Listed here are 7 films with (0001) faces with their work function and net spin moment per atom, all calculated with LDA using VASP. The structures used had previously been relaxed with PBE.

| crystal | crystal structure | film | work function (eV) | net moment per atom (μB) |
|---|---|---|---|---|
| MnFe3Co(0001) | – | 8 Å, Mn at the surface | 3.942 | 2.586 |
| Mg2MnAu(0001) | – | 8 Å, Mn at the surface | 3.961 | 1.032 |
| VSi2(0001) | P6_422 | 10.6 Å | 4.401 | 0.120 |
| Ti9In2Sn(0001) | – | 7 Å, In at the surface | 4.508 | 0.438 |
| Fe3Co2(0001) | – | 8 Å, Co at the surface | 4.640 | 2.236 |
| Fe3CoNi(0001) | – | 8 Å, Ni at the surface | 4.732 | 2.071 |
| Fe3CoPd(0001) | – | 8 Å, Pd at the surface | 4.801 | 2.000 |

Within this set of crystals, the work function cannot be read off from the net spin moment per atom. The net spin moment per atom ranges from 0.120 μB for VSi2(0001) to 2.586 μB for MnFe3Co(0001).